**Crystals of space group R3m, calculated density of states near the Fermi level and mean nearest-neighbour distance**

The 7 crystals of space group R3m in the table come with their density of states near the Fermi level and mean nearest-neighbour distance. These are PBE results from VASP. Note on the mass column: these values come from the formulas, not from the calculations.

| crystal | DOS within 0.2 eV of the Fermi level (states/eV per atom) | mean nearest-neighbour distance (Å) | mean atomic mass (u) |
|---|---|---|---|
| Cd3Pt2Sn | 0.5 | 2.7641 | 141.02 |
| NbAuGeC | 0.4 | 2.2144 | 93.63 |
| VGe2Sb | 0.8 | 2.6124 | 79.49 |
| Ni3Cu3Sn2 | 0.5 | 2.5866 | 75.52 |
| Al2BiP | 0.1 | 2.4896 | 73.48 |
| Ge3N2 | 0.3 | 2.1367 | 49.18 |
| VSi2B | 0.4 | 2.2274 | 29.48 |

A larger mean nearest-neighbour distance mostly goes with a higher density of states near the Fermi level here. Compare Al2BiP (mean nearest-neighbour distance 2.4896 Å, density of states near the Fermi level 0.1 states/eV per atom) with NbAuGeC (mean nearest-neighbour distance 2.2144 Å, density of states near the Fermi level 0.4 states/eV per atom). Here the crystal with the larger mean nearest-neighbour distance has the lower density of states near the Fermi level. The largest mean nearest-neighbour distance in the table belongs to Cd3Pt2Sn, at 2.7641 Å. The smallest belongs to Ge3N2, at 2.1367 Å.